Results for crystals that contain tellurium: mean nearest-neighbour distance and density

For 13 crystals that contain tellurium, the table gives the mean nearest-neighbour distance and density. The values come from calculations with PET-MAD-S 1.6, carried out in UPET. The mean atomic mass is not a result of the calculations. It follows directly from the formula.

| crystal | structure | mean nearest-neighbour distance (Å) | mean atomic mass (u) | density (g/cm³) |
|---|---|---|---|---|
| CsLiTeO4 | I-4 | 2.022 | 47 | 3.833 |
| ZnCd3Te2S2 | Pm | 2.554 | 90 | 5.279 |
| ZnTe | P6_3/mmc | 2.589 | 96 | 5.440 |
| Hf4TeSe2S5 | Cm | 2.595 | 97 | 6.503 |
| Mg2Cd2TeSe3 | Cm | 2.627 | 80 | 4.544 |
| Zn5PbTe5Se | P3m1 | 2.642 | 104 | 5.785 |
| Ga2TeSe | Pbcm | 2.691 | 87 | 5.391 |
| AlCdSbTe | R3m | 2.704 | 97 | 5.028 |
| CuTe | rock salt | 2.736 | 96 | 7.745 |
| MgTe | wurtzite | 2.800 | 76 | 3.729 |
| Zn6Te5Se | P-3m1 | 2.816 | 92 | 6.767 |
| Cd3HgTe4 | P-43m | 2.839 | 131 | 6.166 |
| Hg2SnTeSe2 | Imm2 | 2.877 | 134 | 8.363 |

Of all crystals in the table, Hg2SnTeSe2 has the highest density, at 8.363 g/cm³. The lowest density belongs to MgTe, at 3.729 g/cm³. As a rule, a higher density goes with a higher mean atomic mass, though the rule need not hold for every pair. CuTe and Zn5PbTe5Se form an exception. The density of CuTe (7.745 g/cm³) is higher than that of Zn5PbTe5Se (5.785 g/cm³). Even so, the mean atomic mass of CuTe (96 u) is lower than that of Zn5PbTe5Se (104 u). The lower density of Zn5PbTe5Se compared with CuTe comes from the room its atoms occupy. Its volume per atom is 29.928 Å³, against 20.492 Å³ for CuTe. This outweighs the heavier atoms of Zn5PbTe5Se. The tendency also fails for Zn6Te5Se and AlCdSbTe. The density is higher for Zn6Te5Se (6.767 g/cm³) than for AlCdSbTe (5.028 g/cm³). The mean atomic mass, by contrast, is lower for Zn6Te5Se (92 u) than for AlCdSbTe (97 u). Density is mean atomic mass over volume per atom. The atoms of AlCdSbTe are heavier than those of Zn6Te5Se. The volume per atom of AlCdSbTe, at 32.096 Å³, exceeds that of Zn6Te5Se, at 22.683 Å³, by a greater factor. Hence AlCdSbTe is the less dense of the two.